Band gaps of crystals of space group Cm

We calculated the band gaps of 9 crystals of space group Cm with PBEsol. The runs were done in Quantum ESPRESSO. The table shows the results. The mean atomic mass is not a calculated result. It follows from the formula.

| crystal | mean atomic mass (u) | band gap (eV) |
|---|---|---|
| ZnCd3S4 | 66 | 1.19 |
| AlGa2In2AsP4 | 59 | 1.03 |
| MgZn7O8 | 38 | 0.96 |
| YSc2AlGaN5 | 35 | 0.84 |
| ScGa2In3As6 | 82 | 0.17 |
| Ni8Si7Ge | 46 | 0.00 |
| Zr2Hf4P5C | 89 | 0.00 |
| Ga3AsPN | 55 | 0.00 |
| Ga2In4As3N3 | 72 | 0.00 |

The mean atomic mass varies without a clear pattern as the band gap changes.